**Crystals that contain niobium compared by band gaps**

We calculated the band gaps for 14 crystals that contain niobium with HSE06@PBE in GPAW, and the results are listed below. The crystal structures themselves come from an earlier relaxation with LDA, a separate method. Unlike the other columns, the mean atomic mass is not calculated from the crystal structure but from the formula alone.

| crystal | mean atomic mass (u) | band gap (eV) |
|---|---|---|
| NaNbSeS (P-6m2) | 56.7 | 0.99 |
| Nb3Al3N8 (P-6) | 33.7 | 1.98 |
| NbAlPb2O6 (Pmm2) | 63.0 | 2.71 |
| Li2NbBiO6 (R3) | 41.2 | 3.02 |
| KNbO3 (P4mm) | 36.0 | 3.51 |
| YNbO4 (P-4m2) | 41.0 | 3.87 |
| LuNbO4 (P-4m2) | 55.3 | 3.93 |
| NaNbO3 (Pnma) | 32.8 | 4.11 |
| NaNbO3 (Pna2_1) | 32.8 | 4.36 |
| NaZrNbPbO6 (F-43m) | 51.0 | 4.49 |
| LiNbO3 (R-3c) | 29.6 | 4.62 |
| TaNbO5 (Pmc2_1) | 50.6 | 4.66 |
| La2LuNbO7 (Ama2) | 59.8 | 4.98 |
| Li2TaNbO6 (C2) | 38.4 | 5.69 |

In this table, the band gap and the mean atomic mass are not related in any clear way. The largest band gap belongs to Li2TaNbO6 (5.69 eV), and the smallest to NaNbSeS (0.99 eV). LiNbO3 and TaNbO5 have nearly the same band gap (4.62 eV and 4.66 eV), but clearly different values of the mean atomic mass: 29.6 u and 50.6 u.

One caution: these calculations can't show whether every crystal here can be made. Some are only known on paper.